### Computed mean nearest-neighbour distance and density for crystals that contain silicon

Below: mean nearest-neighbour distance and density for 14 crystals that contain silicon, as calculated with PBEsol in ABINIT. Mean atomic mass was not a result of the runs. It was worked out from each formula.

```
crystal    structure  mean nearest-neighbour distance (Å)  mean atomic mass (u)  density (g/cm³)
NaSi       rock salt                                 2.89                    26              1.8
SiC2O6            C2                                 1.40                    16              3.2
Si11Pb          P3m1                                 2.37                    43              3.4
ScAlSi2O7         C2                                 1.69                    22              3.5
Mg4TiSiO8      F-43m                                 1.83                    22              3.6
Si3Sn           P3m1                                 2.42                    51              3.6
Si2Sn           P3m1                                 2.47                    58              3.9
SiGe2           P3m1                                 2.41                    58              4.4
Mg2SiSnO6         R3                                 1.88                    29              4.8
Si2GeSnO8       Cmm2                                 1.82                    31              5.6
CoSi           P2_13                                 2.30                    44              6.8
SiPb       CsCl type                                 3.10                   118              8.5
Ru4Si3Pb          R3                                 2.44                    87             10.0
Pt2Si          P-62m                                 2.42                   139             16.1
```

The mean nearest-neighbour distance ranged from 1.40 Å for SiC2O6 up to 3.10 Å for SiPb. A higher mean atomic mass tended to go with a larger mean nearest-neighbour distance in this table. One case ran the other way: SiGe2, with the higher mean atomic mass (58 u against 26 u for NaSi), had a mean nearest-neighbour distance of 2.41 Å, smaller than the 2.89 Å of NaSi. The comparison of Pt2Si with Si2Sn likewise gave an exception. With 139 u, Pt2Si had the higher mean atomic mass (58 u for Si2Sn), but its mean nearest-neighbour distance (2.42 Å) was smaller than that of Si2Sn (2.47 Å).